We ran PBE calculations in CP2K for 16 point defects in crystals that contain lead. The table gives the resulting change in volume per atom and distance to the site's neighbours for each of them.

```
crystal      crystal structure                                           defect  change in volume (%)  mean distance to neighbours (Å)
ZrTiPb2O6                 P4mm                                          16.7% P                 19.41                             2.58
SnPb3S4                 P4/mmm                                         12.5% Bi                  3.78                             3.09
Si3Pb                      R3m                                         16.7% As                  3.40                             2.69
CdPbTe2                   R-3m                                           25% Bi                  2.43                             3.19
NbPbS2                P6_3/mmc                                         6.25% Se                  1.02                             2.61
Si2Ge3Pb                    Cm                                         12.5% Al                  0.40                             2.50
PbTe                 rock salt                       Br-doped, cell of 32 atoms                  0.25                             3.37
Ta3Pb                    Pm-3n                                         16.7% Nb                  0.15                             3.14
Au2Pb              cubic Laves                       Bi-doped, cell of 24 atoms                 -0.11                             3.40
PbSe                 rock salt                                         12.5% Bi                 -0.21                             3.06
PbS                  rock salt                       Sn-doped, cell of 32 atoms                 -0.37                             2.97
PbS2                      Ibam  12.5% In, +1% biaxial strain in the (100) plane                 -0.45                             3.09
Cd2Pb2Se3S                  Pm                                         12.5% Ga                 -0.62                             2.83
Sn2Pb5Se3S4               Imm2                                          12.5% P                 -0.85                             2.92
Pb2SeS                    R-3m  25% P, +1.5% biaxial strain in the (0001) plane                 -0.86                             2.96
SnPb4Se5                  R-3m                                           25% Sb                 -1.65                             2.98
```

If you sort the crystals by distance to the site's neighbours, the change in volume per atom does not rise or fall in any clear pattern. Of all crystals here, Si2Ge3Pb with 12.5% Al comes out with the smallest distance to the site's neighbours, 2.50 Å. At the other end is Bi-doped Au2Pb, with 3.40 Å. Although ZrTiPb2O6 with 16.7% P and NbPbS2 with 6.25% Se are close in distance to the site's neighbours, at 2.58 Å and 2.61 Å, their change in volume per atom is quite different (19.41 % and 1.02 %).